# Crystals that contain caesium: elastic constant C13 and Young's modulus

What follows are the calculated elastic constant C13 and Young's modulus of 16 crystals that contain caesium. The method was PBEsol, and the program was VASP. The calculations did not produce the mean atomic mass. It follows from the formula of each crystal.

```
crystal	C13 (GPa)	Young's modulus (GPa)	mean atomic mass (u)
CsBe4P3 (P4/mmm)	25.63	105.3	32.74
Cs2Te (P6_3/mmc)	4.23	16.8	131.14
Cs2Cd2Br3F3 (R-3m)	26.39	50.6	78.73
Cs2AlCuCl6 (P-3m1)	5.68	18.1	56.90
CsGeBrCl2 (P4/mmm)	10.36	40.2	71.27
CsGeI3 (R3m)	10.78	25.9	117.25
Cs3MgCl5 (I4/mcm)	10.85	19.1	66.70
CsCrS2 (R-3m)	34.71	90.5	62.26
CsKBr2 (P-3m1)	9.48	15.9	82.95
CsTiTlCl6 (P3m1)	3.13	13.9	66.43
Cs3RbI3Cl (R-3m)	9.18	21.2	112.54
CsInS2 (R-3m)	28.48	57.0	77.96
CsNaH2 (R-3m)	7.05	18.8	39.48
CsLuCl4 (R-3m)	20.19	23.1	74.95
Cs2NaI3 (P-3m1)	10.18	12.9	111.58
CsGeI2Cl (P4/mmm)	11.19	34.9	98.96
```

The Young's modulus spans a range from 12.9 GPa for Cs2NaI3 to 105.3 GPa for CsBe4P3. The Young's modulus and the elastic constant C13 mostly move together. A higher Young's modulus usually comes with a higher elastic constant C13. The tendency does not hold for Cs2AlCuCl6 and Cs2NaI3. Of the two, Cs2AlCuCl6 has the higher Young's modulus, at 18.1 GPa compared with 12.9 GPa. But its elastic constant C13 of 5.68 GPa is lower than the 10.18 GPa of Cs2NaI3.